The rows hold 9 crystals that contain hafnium. Their minimum direct gaps are calculated values, obtained with RPBE in SIESTA. All crystal structures had been relaxed with PBEsol before these calculations. Mean atomic masses follow from the formulas. They are not results of the calculations.

| crystal | structure | minimum direct gap (eV) | mean atomic mass (u) |
|---|---|---|---|
| HfTiO4 | P-4m2 | 2.4 | 48.39 |
| HfTiO4 | Pmn2_1 | 3.6 | 48.39 |
| HfTiO4 | C2/m | 3.0 | 48.39 |
| KLaHfTiO6 | F-43m | 2.4 | 50.04 |
| ZrHfO4 | P2/c | 4.2 | 55.62 |
| HfTiSn2O6 | I4mm | 2.2 | 55.98 |
| HfSnO4 | P2_1/m | 2.8 | 60.20 |
| BaCaHf2O6 | Imm2 | 4.2 | 63.04 |
| HfSnS3 | Pnma | 0.9 | 78.68 |

Across these rows, mean atomic mass and minimum direct gap vary without a clear pattern. The crystals that contain tin, 3 of them, have a mean minimum direct gap of 2.0 eV. For those that do not, it is 3.3 eV. ZrHfO4 and HfTiSn2O6 match in mean atomic mass (55.62 u, 55.98 u) but not in minimum direct gap (4.2 eV, 2.2 eV).